Crystals of space group R3: calculated maximum zone-centre phonon frequency without LO shift, Debye temperature, elastic constant C13 and mean nearest-neighbour distance

The following table gives the maximum zone-centre phonon frequency without LO shift, Debye temperature, elastic constant C13 and mean nearest-neighbour distance of 12 crystals of space group R3, as calculated with PET-OMat-S in UPET.

| crystal | max. phonon at Γ, no LO shift (cm⁻¹) | elastic Debye temperature (K) | C13 (GPa) | mean nearest-neighbour distance (Å) |
|---|---|---|---|---|
| LaFeRu2O6 | 564 | 373 | 137.2 | 2.065 |
| IrRu3Ge4 | 286 | 301 | 103.3 | 2.464 |
| HfMnNi2O6 | 655 | 510 | 103.1 | 1.980 |
| Ru4SiGe3 | 396 | 385 | 102.1 | 2.436 |
| Ru4SiSn3 | 346 | 312 | 96.2 | 2.533 |
| Hf3Sn3N8 | 765 | 294 | 90.6 | 2.057 |
| Al2Ga3InN6 | 704 | 631 | 79.4 | 1.944 |
| Fe3RuC4 | 762 | 632 | 77.9 | 1.922 |
| LiNbTeO6 | 842 | 609 | 77.4 | 1.946 |
| Ru4SiPb3 | 369 | 204 | 68.2 | 2.526 |
| LuFeBi2O6 | 621 | 303 | 48.9 | 2.128 |
| LaFe2SbO6 | 642 | 391 | 45.4 | 2.060 |

Among these crystals, Ru4SiPb3 had the lowest Debye temperature (204 K) and Fe3RuC4 the highest (632 K). The Debye temperature and the mean nearest-neighbour distance tended to move in opposite directions: where the Debye temperature was higher, the mean nearest-neighbour distance was usually smaller. This did not hold for Ru4SiGe3 and Hf3Sn3N8. The Debye temperature of Ru4SiGe3, 385 K, exceeded that of Hf3Sn3N8, 294 K, but the mean nearest-neighbour distance of Ru4SiGe3 was larger, at 2.436 Å against 2.057 Å. Ru4SiSn3 and IrRu3Ge4 also departed from the tendency: the Debye temperature of Ru4SiSn3 was higher (312 K compared with 301 K), but its mean nearest-neighbour distance (2.533 Å) was larger than the mean nearest-neighbour distance of IrRu3Ge4 (2.464 Å). Among the crystals in the table, 3 contain silicon. Their mean Debye temperature was 300 K, while that of the others was 449 K. In the series Ru4SiGe3 385 K, Ru4SiSn3 312 K, Ru4SiPb3 204 K, where a single element was replaced by the next one down its group, the Debye temperature fell at each step.